**Mean nearest-neighbour distance and density of crystals of space group C2/m**

Collected below are 11 crystals of space group C2/m and their mean nearest-neighbour distance and density, each value the result of a PBEsol calculation in SIESTA.

```
crystal	mean nearest-neighbour distance (Å)	density (g/cm³)
Hf6C5	2.23	12.745
Bi	3.18	10.602
TiTaC2	2.17	9.994
Co3Pd2PtO6	1.91	9.331
Zr2NbWC4	2.23	9.097
Bi4PBrO4	2.45	8.881
NbV2Te6	2.66	7.153
Zr6As5C	2.49	6.906
Ba4ScNbSe8	2.75	5.265
ZrTi2MoS8	2.43	3.914
Mg2As2O7	1.78	3.882
```

Looking at mean nearest-neighbour distance alone, Bi leads with 3.18 Å, and Mg2As2O7 trails with 1.78 Å. As for density and mean nearest-neighbour distance, the table gives no sign that one tracks the other. In density, ZrTi2MoS8 and Mg2As2O7 hardly differ (3.914 g/cm³ and 3.882 g/cm³), yet the mean nearest-neighbour distance of ZrTi2MoS8 is 2.43 Å while that of Mg2As2O7 is 1.78 Å.